For 11 crystals of three elements, I calculated the volume per atom, formation energy and density with SevenNet-0 in SevenNet, and the results are in the table below. The mean atomic mass in the table is not a calculated result. It follows directly from the formula.

<table>
<tr><th>crystal</th><th>structure</th><th>volume per atom (Å³)</th><th>mean atomic mass (u)</th><th>formation energy (eV/atom)</th><th>density (g/cm³)</th></tr>
<tr><td>Fe2Ni5Ir</td><td>I4/mmm</td><td>11.518</td><td>75</td><td>-0.01</td><td>10.76</td></tr>
<tr><td>TaNb3Co12</td><td>Pmm2</td><td>12.069</td><td>73</td><td>-0.19</td><td>10.03</td></tr>
<tr><td>HfVN2</td><td>Pmmm</td><td>10.518</td><td>64</td><td>-1.31</td><td>10.16</td></tr>
<tr><td>Fe2CoNi5</td><td>Pmmm</td><td>11.054</td><td>58</td><td>-0.03</td><td>8.71</td></tr>
<tr><td>GaInO3</td><td>R32</td><td>11.620</td><td>47</td><td>-1.68</td><td>6.65</td></tr>
<tr><td>CuSnO3</td><td>R-3</td><td>11.653</td><td>46</td><td>-1.09</td><td>6.56</td></tr>
<tr><td>Sr3CaSi8</td><td>R32</td><td>23.030</td><td>44</td><td>-0.37</td><td>3.17</td></tr>
<tr><td>AlInO3</td><td>Cm</td><td>11.783</td><td>38</td><td>-2.19</td><td>5.35</td></tr>
<tr><td>Si3GeO8</td><td>P-4m2</td><td>18.182</td><td>24</td><td>-2.51</td><td>2.17</td></tr>
<tr><td>Li7InO4</td><td>C2/m</td><td>12.944</td><td>19</td><td>-1.43</td><td>2.43</td></tr>
<tr><td>CaB2C2</td><td>I4/mcm</td><td>10.701</td><td>17</td><td>-0.43</td><td>2.66</td></tr>
</table>

Fe2Ni5Ir has the highest density in the table, at 10.76 g/cm³, and Si3GeO8 the lowest, at 2.17 g/cm³. There is a tendency for a higher mean atomic mass to come with a higher density. Compare Si3GeO8 with CaB2C2. The mean atomic mass of Si3GeO8 is higher (24 u against 17 u), and still its density of 2.17 g/cm³ is lower than that of CaB2C2, which is 2.66 g/cm³. Because density is mean atomic mass over volume per atom, the larger volume per atom of Si3GeO8 (18.182 Å³, against 10.701 Å³ for CaB2C2) outweighs its heavier atoms. That is why Si3GeO8 is the less dense one. Taking the 5 crystals that contain oxygen, the mean density is 4.63 g/cm³, against 7.58 g/cm³ for the rest.